Point defects in crystals that contain nickel, calculated defect formation energy and density of states near the Fermi level

VASP 6.6.1 calculations with PBEsol provided the defect formation energy and density of states near the Fermi level of the 8 point defects in crystals that contain nickel in the table.

```
crystal    crystal structure                                                             defect  defect formation energy (eV)  DOS within 0.4 eV of the Fermi level (states/eV per atom)
FeNi                 WC type                                Ni-on-Fe antisite, cell of 36 atoms                         -0.20                                                      1.040
NiCu3                   Cmmm                                Cu-on-Ni antisite, cell of 32 atoms                         -0.02                                                      0.503
FeNiPd2                 P2/m  Ni-on-Pd antisite (next to 4 Fe, 2 Ni and 6 Pd), cell of 32 atoms                          0.07                                                      1.036
MnFeCoNi5             P4/mmm        Co-on-Ni antisite (next to 4 Mn and 8 Ni), cell of 32 atoms                          0.29                                                      0.962
Ni3S4                  Fd-3m                         Ni vacancy (4-fold site), cell of 27 atoms                          0.43                                                      0.569
Al3Ni2Cu                P4mm  Cu-on-Al antisite (next to 8 Al, 1 Cu and 5 Ni), cell of 24 atoms                          0.69                                                      0.363
AlNiCu2                F-43m                                       Ni vacancy, cell of 31 atoms                          0.96                                                      0.384
Ni3PtSi4                Amm2                         Si vacancy (6-fold site), cell of 31 atoms                          1.44                                                      0.217
```

Where the defect formation energy is higher, the density of states near the Fermi level is mostly lower. The Co-on-Ni antisite in MnFeCoNi5 departs from this tendency: its defect formation energy is higher than that of the Cu-on-Ni antisite in NiCu3 (0.29 eV against -0.02 eV), yet its density of states near the Fermi level is higher (0.962 states/eV per atom against 0.503 states/eV per atom). The Si vacancy in Ni3PtSi4 has the highest defect formation energy in the table, 1.44 eV. The lowest value, -0.20 eV, belongs to the Ni-on-Fe antisite in FeNi. The pure elements serve as the reference for exchanged atoms in the defect energies, all defects being neutral.